Survey of density of states near the Fermi level, distance to the site's neighbours and change in volume per atom across point defects in crystals that contain silicon

The table below lists the density of states near the Fermi level, distance to the site's neighbours and change in volume per atom of 9 point defects in crystals that contain silicon, calculated with PBEsol in VASP.

\begin{tabular}{lrrrrr}
\hline
crystal & crystal structure & defect & DOS within 0.4 eV of the Fermi level (states/eV per atom) & mean distance to neighbours (Å) & change in volume (\%) \\
\hline
Ni2Si & Pnma & 12.5\% Au & 0.426 & 2.65 & 6.75 \\
HfSi2 & Cmcm & 10\% Zr & 0.247 & 2.77 & 0.28 \\
NiSi & Pnma & 25\% Ga, −0.5\% biaxial strain in the (001) plane & 0.265 & 2.46 & 2.25 \\
LaRu2Si2 & I4/mmm & Sb-doped, cell of 25 atoms & 0.485 & 2.55 & 2.32 \\
PdPtSi2 & Pmn2\_1 & 12.5\% Ga & 0.232 & 2.63 & 0.53 \\
Si & I4\_1/amd & Bi-doped, cell of 32 atoms & 0.353 & 2.86 & 4.46 \\
CoCuSi2 & Pmc2\_1 & 25\% Pt & 0.327 & 2.44 & 4.13 \\
Si5Sn3 & P3m1 & 16.7\% Al & 0.203 & 2.49 & -2.38 \\
Pd2SiGe & Pmn2\_1 & 12.5\% Sb, −3\% biaxial strain in the (010) plane & 0.277 & 2.76 & 1.59 \\
\hline
\end{tabular}

In the majority of cases, the crystals of larger change in volume per atom are also those of higher density of states near the Fermi level. Bi-doped Si and Sb-doped LaRu2Si2 go against this tendency. Bi-doped Si has the larger change in volume per atom of the two (4.46 % against 2.32 %). Yet its density of states near the Fermi level is lower: 0.353 states/eV per atom against 0.485 states/eV per atom. Of all entries, Sb-doped LaRu2Si2 has the highest density of states near the Fermi level and Si5Sn3 with 16.7% Al the lowest density of states near the Fermi level, at 0.485 states/eV per atom and 0.203 states/eV per atom respectively.